Calculated band gaps for crystals that contain bromine

Below are calculated values of the band gaps for 17 crystals that contain bromine. The method throughout was HSE06, run in PySCF. Before these calculations, all structures were relaxed with PBE. The mean atomic mass is not a calculated result. It follows directly from the formula.

<table>
<tr><th>crystal</th><th>structure</th><th>mean atomic mass (u)</th><th>band gap (eV)</th></tr>
<tr><td>Ag3I2Br</td><td>P-6m2</td><td>109.6</td><td>1.4</td></tr>
<tr><td>CsBa2AsBr2</td><td>P-6m2</td><td>107.0</td><td>1.5</td></tr>
<tr><td>CsPbBr3</td><td>cubic perovskite</td><td>116.0</td><td>2.3</td></tr>
<tr><td>CsKPdBr4</td><td>Pmmm</td><td>85.4</td><td>2.6</td></tr>
<tr><td>AuBr</td><td>I4_1/amd</td><td>138.4</td><td>2.7</td></tr>
<tr><td>TlBr</td><td>rock salt</td><td>142.1</td><td>2.9</td></tr>
<tr><td>PbBr2</td><td>rutile</td><td>122.3</td><td>3.4</td></tr>
<tr><td>CsTlIBr</td><td>P4/mmm</td><td>136.0</td><td>3.4</td></tr>
<tr><td>PbBrCl</td><td>Cmmm</td><td>107.5</td><td>3.5</td></tr>
<tr><td>Cs4I3Br</td><td>Im-3m</td><td>124.0</td><td>4.5</td></tr>
<tr><td>K3I2Br</td><td>P-3m1</td><td>75.2</td><td>4.5</td></tr>
<tr><td>LaBr3</td><td>P6_3/m</td><td>94.7</td><td>4.6</td></tr>
<tr><td>LaYBr3Cl3</td><td>P-6</td><td>71.7</td><td>4.6</td></tr>
<tr><td>K3IBr2</td><td>P-3m1</td><td>67.3</td><td>4.7</td></tr>
<tr><td>Rb3BrCl2</td><td>P-6m2</td><td>67.9</td><td>5.4</td></tr>
<tr><td>K3BrCl2</td><td>P-6m2</td><td>44.7</td><td>5.4</td></tr>
<tr><td>LiBr</td><td>rock salt</td><td>43.4</td><td>6.0</td></tr>
</table>

There is a general tendency in the table for a higher mean atomic mass to go with a smaller band gap, although it does not hold for every pair. Cs4I3Br goes against this: its mean atomic mass is higher than that of CsKPdBr4 (124.0 u against 85.4 u), yet its band gap is larger (4.5 eV against 2.6 eV).